# Ionisation energy and band gap of films that contain yttrium

Here are calculated ionisation energy and band gap for 14 films that contain yttrium. The calculations were done with PBE0@PBE in GPAW. All structures come from an earlier relaxation with PBEsol.

| crystal | crystal structure | film | ionisation energy (eV) | band gap (eV) |
|---|---|---|---|---|
| YF3(10-10) | P-3m1 | 17.0 Å | 11.17 | 10.2 |
| YTaO4(010) | P2/c | 16.3 Å | 9.23 | 6.7 |
| YPO4(100) | – | 10 Å, O at the surface | 8.98 | 7.6 |
| YNbO4(001) | P2/c | 7.9 Å | 8.78 | 6.3 |
| Y2Si2O7(110) | C2/m | 10.7 Å | 8.04 | 6.7 |
| Y3P3S2O10(100) | – | 10 Å, S at the surface | 6.60 | 4.8 |
| Y2Si3N4O3(100) | P-42_1m | 3.8 Å | 6.31 | 4.6 |
| LaYO3(11-20) | P3m1 | 7.6 Å | 5.75 | 5.0 |
| Y3P3Se2O10(100) | – | 10 Å, Se at the surface | 5.55 | 3.7 |
| YIn2N3(010) | Immm | 9.6 Å | 4.99 | 2.0 |
| Y2O3(0001) | R-3c | 5.0 Å | 4.94 | 4.2 |
| YAlN2(11-20) | P3m1 | 3.4 Å | 4.84 | 3.3 |
| YN(001) | – | 15 Å, Y at the surface | 4.30 | 1.9 |
| RbYCdAs2(010) | Cmc2_1 | 22.5 Å | 4.17 | 1.7 |

As a rule, the higher the ionisation energy, the larger the band gap, although the trend is not strict. One case against the trend: for YTaO4(010) the ionisation energy is 9.23 eV and the band gap is 6.7 eV, for YPO4(100) the ionisation energy is 8.98 eV and the band gap is 7.6 eV. The higher ionisation energy here comes with the smaller band gap. The highest ionisation energy in the table belongs to YF3(10-10) (11.17 eV), the lowest to RbYCdAs2(010) (4.17 eV). The 4 crystals that contain nitrogen have a mean ionisation energy of 5.11 eV. The others average 7.32 eV.